Calculated values of densities of states near the Fermi level across crystals that contain gallium

The table below lists the densities of states near the Fermi level of 9 crystals that contain gallium, calculated with r2SCAN in GPAW. These calculations start from structures that had already been relaxed with PBEsol. The calculations do not produce the mean atomic mass, which is determined by the formula of each crystal.

```json
[
  {"crystal": "GaAu", "structure": "Pnma", "DOS within 0.2 eV of the Fermi level (states/eV per atom)": 0.2, "mean atomic mass (u)": 133.35},
  {"crystal": "GaAu4Sn", "structure": "R3", "DOS within 0.2 eV of the Fermi level (states/eV per atom)": 0.3, "mean atomic mass (u)": 162.72},
  {"crystal": "GaAu5", "structure": "R32", "DOS within 0.2 eV of the Fermi level (states/eV per atom)": 0.3, "mean atomic mass (u)": 175.76},
  {"crystal": "GaRh3Ge2", "structure": "P6/mmm", "DOS within 0.2 eV of the Fermi level (states/eV per atom)": 0.4, "mean atomic mass (u)": 87.29},
  {"crystal": "GaIr3Ge2", "structure": "P6/mmm", "DOS within 0.2 eV of the Fermi level (states/eV per atom)": 0.4, "mean atomic mass (u)": 131.94},
  {"crystal": "GaCo", "structure": "CsCl type", "DOS within 0.2 eV of the Fermi level (states/eV per atom)": 0.5, "mean atomic mass (u)": 64.33},
  {"crystal": "GaCo3Ge2", "structure": "P6/mmm", "DOS within 0.2 eV of the Fermi level (states/eV per atom)": 0.7, "mean atomic mass (u)": 65.30},
  {"crystal": "GaInNiTe4", "structure": "I-4", "DOS within 0.2 eV of the Fermi level (states/eV per atom)": 0.8, "mean atomic mass (u)": 107.66},
  {"crystal": "Ti3V3GaGe", "structure": "R3", "DOS within 0.2 eV of the Fermi level (states/eV per atom)": 1.5, "mean atomic mass (u)": 54.85}
]
```

The highest density of states near the Fermi level in the table belongs to Ti3V3GaGe, at 1.5 states/eV per atom, and the lowest to GaAu, at 0.2 states/eV per atom. There is a broad tendency for a higher density of states near the Fermi level to go with a lower mean atomic mass. The tendency does not hold for GaInNiTe4 and GaCo. The density of states near the Fermi level is 0.8 states/eV per atom for GaInNiTe4 and 0.5 states/eV per atom for GaCo, while the mean atomic mass is 107.66 u and 64.33 u respectively, so the mean atomic mass of GaInNiTe4 is higher. The 3 crystals that contain gold have a mean density of states near the Fermi level of 0.3 states/eV per atom, compared with 0.7 states/eV per atom for the rest.